MACE-MPA-0 calculations in MACE give the transverse speed of sound, longitudinal speed of sound and density shown below for 9 crystals that contain titanium.

```
crystal       structure  transverse speed of sound (km/s)  longitudinal speed of sound (km/s)  density (g/cm³)
Hf3TiCN3           I4mm                               3.9                                 6.7             11.7
HfTiWC2             R3m                               2.9                                 5.6             11.6
TiOsTe     half-Heusler                               2.2                                 4.9             10.5
TiNbCN             P3m1                               4.5                                 8.5              6.4
Hf2TiNbO8            P2                               2.4                                 5.6              6.4
HfTi2WO8             Cm                               2.7                                 5.8              6.0
TiCrH              Amm2                               3.2                                 6.4              5.6
Sr2TiRuO6         Fm-3m                               3.5                                 6.7              5.6
Ti3Al8Mo           Imm2                               4.1                                 7.4              4.0
```

The transverse speed of sound spans from 2.2 km/s for TiOsTe to 4.5 km/s for TiNbCN. Where the longitudinal speed of sound is higher, the transverse speed of sound is usually higher too. One case against the tendency is HfTi2WO8 versus HfTiWC2: longitudinal speed of sound 5.8 km/s against 5.6 km/s, but transverse speed of sound 2.7 km/s against 2.9 km/s, so the transverse speed of sound of HfTi2WO8 is lower. Averaged over the 3 crystals that contain carbon, the transverse speed of sound is 3.8 km/s. For the rest it is 3.0 km/s.

These calculations say nothing about whether all of the crystals can be made. Some are known only on paper.